### Calculated work function and maximum atomic spin moment of films with (0001) faces

The work function and maximum atomic spin moment of 10 films with (0001) faces follow, all computed in GPAW 26.7.0 with PBEsol.

```
crystal         crystal structure                     film  work function (eV)  max. spin moment of an atom (μB)
CoNiPt(0001)                    –  12 Å, Pt at the surface                 5.3                              1.80
Ni(0001)                        –  10 Å, Ni at the surface                 5.2                              0.75
CoPd(0001)                      –   8 Å, Pd at the surface                 5.2                              1.74
Co(0001)                      hcp                    4.0 Å                 5.2                              1.71
CoNi2(0001)             CdI2 type                   12.0 Å                 5.1                              1.75
GaFe3(0001)              P6_3/mmc                    8.2 Å                 5.0                              2.42
GaCo3(0001)              P6_3/mmc                    8.1 Å                 4.9                              1.56
Fe3Sn(0001)                     –   8 Å, Sn at the surface                 4.6                              2.35
Fe2Ni(0001)             CdI2 type                    4.8 Å                 4.2                              2.84
TaAl2Cu2(0001)                  –  10 Å, Ta at the surface                 3.8                              0.51
```

The table shows no consistent connection between maximum atomic spin moment and work function. The largest work function belongs to CoNiPt(0001) (5.3 eV), the smallest to TaAl2Cu2(0001) (3.8 eV). The mean work function is 5.1 eV for the 5 crystals that contain cobalt and 4.6 eV for all others.